Here we collect calculated elastic constant C33, entropy at 298 K, Debye temperature and minimum optical phonon frequency for 19 crystals that contain barium. The calculations used PET-OMAD-S and were run in UPET 0.3.1.

| crystal | structure | C33 (GPa) | entropy at 298 K (J/(K·mol of atoms)) | elastic Debye temperature (K) | min. optical phonon at Γ (cm⁻¹) |
|---|---|---|---|---|---|
| BaFe2P2 | I4/mmm | 88 | 26.5 | 382.84 | 99.9 |
| BaGaSiH | P3m1 | 61 | 27.7 | 328.43 | 112.6 |
| BaAlGeH | P3m1 | 59 | 27.9 | 326.39 | 103.5 |
| Ba2SnO4 | I4/mmm | 193 | 28.0 | 365.83 | 88.4 |
| BaO2 | I4/mmm | 142 | 30.2 | 340.84 | 159.4 |
| BaAl4 | I4/mmm | 94 | 32.4 | 314.40 | 70.8 |
| BaZn2P2 | I4/mmm | 92 | 35.2 | 304.66 | 77.5 |
| BaCuSF | P4/nmm | 98 | 35.9 | 293.41 | 54.9 |
| BaClF | P4/nmm | 63 | 36.3 | 237.14 | 77.4 |
| BaLiAs | P-6m2 | 65 | 37.0 | 234.45 | 79.8 |
| BaNaP | P-62m | 68 | 38.6 | 241.62 | 64.9 |
| BaMg2Sb2 | P-3m1 | 62 | 39.7 | 239.43 | 70.3 |
| BaPd5 | P6/mmm | 211 | 40.3 | 272.46 | 63.5 |
| BaLiSb | P6_3/mmc | 43 | 40.8 | 231.87 | 62.4 |
| BaGe2 | CdI2 type | 66 | 41.3 | 242.82 | 103.0 |
| BaSe3 | P-42_1m | 50 | 43.7 | 214.53 | 57.4 |
| BaLiBi | P6_3/mmc | 37 | 43.9 | 190.11 | 54.7 |
| BaAgTeF | P4/nmm | 45 | 44.4 | 176.16 | 34.0 |
| BaPdAs | P-6m2 | 76 | 45.0 | 187.83 | 71.8 |

BaPdAs has the highest entropy at 298 K in the table (45.0 J/(K·mol of atoms)), and BaFe2P2 the lowest (26.5 J/(K·mol of atoms)). The Debye temperature and the entropy at 298 K tend to move in opposite directions here: a higher Debye temperature usually comes with a lower entropy at 298 K. The trend does not hold for BaPd5 and BaClF. The Debye temperature is 272.46 K for BaPd5 and 237.14 K for BaClF, while the entropy at 298 K is 40.3 J/(K·mol of atoms) and 36.3 J/(K·mol of atoms) respectively, so the entropy at 298 K of BaPd5 is higher.